In the table I have put together the minimum direct gap and effective electron mass of 9 sheets that contain indium. I calculated every value myself in SIESTA at the LDA level. All structures were taken from an earlier relaxation with r2SCAN+D3(BJ).

\begin{tabular}{lrrr}
\hline
crystal & form & minimum direct gap (eV) & electron mass (mₑ) \\
\hline
InSe & 4 layers & 1.4 & 0.29 \\
In2SeS & single layer & 1.7 & 0.19 \\
In2TeSe & single layer & 1.4 & 0.16 \\
Ga3In3Te2Se4 & single layer & 1.3 & 0.15 \\
In2Se3 & 2 layers & 0.8 & 0.15 \\
Ga3InSe4 & single layer & 1.9 & 0.15 \\
GaInSe2 & 2 layers & 1.0 & 0.14 \\
GaIn3Te4 & 2 layers & 0.9 & 0.12 \\
InTe & 3 layers & 0.7 & 0.11 \\
\hline
\end{tabular}

There is a rough trend in the table. The crystals with a larger effective electron mass usually also have a larger minimum direct gap. An example that breaks the pattern is InSe compared with Ga3InSe4. Its effective electron mass (0.29 mₑ) is larger than that of Ga3InSe4 (0.15 mₑ), and still its minimum direct gap (1.4 eV) is smaller than the 1.9 eV of Ga3InSe4. Of all the crystals in the table, Ga3InSe4 has the largest minimum direct gap (1.9 eV) and InTe the smallest (0.7 eV).